We report the density of states near the Fermi level and maximum atomic spin moment of 9 point defects in crystals that contain hafnium, calculated at the r2SCAN level with the unnamed plane-wave code. The structures used here come from relaxations with PBE.

| crystal | crystal structure | defect | DOS within 0.4 eV of the Fermi level (states/eV per atom) | max. spin moment of an atom (μB) |
|---|---|---|---|---|
| HfCoNiSi2 | I-4m2 | Si-on-Ni antisite, cell of 25 atoms | 0.41 | 0.874 |
| Hf2TiVN4 | P2/m | Sn-doped, cell of 32 atoms | 0.31 | 1.792 |
| HfTaCr4N6 | P3m1 | Hf-on-Ta antisite, cell of 48 atoms | 0.36 | 2.080 |
| Sr2HfRuO6 | C2/m | La-doped, cell of 40 atoms | 0.25 | 1.049 |
| HfNbAl6 | C2/m | Fe-doped, cell of 24 atoms | 0.32 | 2.872 |
| Zr2HfTiSi4 | Pm | Mn-doped, cell of 32 atoms | 0.34 | 3.469 |
| Hf5N5O2 | C2/m | V-doped, cell of 36 atoms | 0.12 | 1.658 |
| HfFe2 | cubic Laves | Cu-doped, cell of 24 atoms | 0.59 | 2.402 |
| ZrHfCrN3 | P3m1 | Cr-on-Zr antisite, cell of 36 atoms | 0.30 | 2.657 |

In this set, density of states near the Fermi level and maximum atomic spin moment appear unrelated. Across the set, maximum atomic spin moment spans 0.874 μB (the Si-on-Ni antisite in HfCoNiSi2) to 3.469 μB (Mn-doped Zr2HfTiSi4).